# Crystals that contain carbon: minimum optical phonon frequency and minimum direct gap

For 10 crystals that contain carbon, minimum optical phonon frequency and minimum direct gap were calculated with PBEsol using the unnamed plane-wave code. The results are given below.

```json
[
  {"crystal": "HfSi4C5", "structure": "I-4m2", "min. optical phonon at Γ (cm⁻¹)": 95, "minimum direct gap (eV)": 0.55},
  {"crystal": "AuCSN", "structure": "R3m", "min. optical phonon at Γ (cm⁻¹)": -68, "minimum direct gap (eV)": 1.45},
  {"crystal": "SnCO4", "structure": "P2", "min. optical phonon at Γ (cm⁻¹)": 32, "minimum direct gap (eV)": 1.79},
  {"crystal": "ThCN", "structure": "C2/m", "min. optical phonon at Γ (cm⁻¹)": 94, "minimum direct gap (eV)": 1.95},
  {"crystal": "BaC2", "structure": "C2/m", "min. optical phonon at Γ (cm⁻¹)": 37, "minimum direct gap (eV)": 2.10},
  {"crystal": "ZrSn3C4", "structure": "P-43m", "min. optical phonon at Γ (cm⁻¹)": 125, "minimum direct gap (eV)": 2.12},
  {"crystal": "Si3SnC4", "structure": "P3m1", "min. optical phonon at Γ (cm⁻¹)": 114, "minimum direct gap (eV)": 2.52},
  {"crystal": "Mg2ZnC3N6", "structure": "C2/m", "min. optical phonon at Γ (cm⁻¹)": 135, "minimum direct gap (eV)": 3.15},
  {"crystal": "SiCO4", "structure": "P-6m2", "min. optical phonon at Γ (cm⁻¹)": -287, "minimum direct gap (eV)": 5.72},
  {"crystal": "SiCO4", "structure": "P2", "min. optical phonon at Γ (cm⁻¹)": 93, "minimum direct gap (eV)": 6.48}
]
```

Of all entries, SiCO4 (P2) shows the largest minimum direct gap (6.48 eV) and HfSi4C5 the smallest (0.55 eV). Within this set, minimum direct gap does not follow minimum optical phonon frequency in any clear way. The minimum optical phonon frequency of ThCN (94 cm⁻¹) is close to that of SiCO4 (P2) (93 cm⁻¹), while their minimum direct gaps are 1.95 eV and 6.48 eV. In the phonon table, negative frequencies stand for imaginary ones. An imaginary frequency means that the structure is not stable in this form.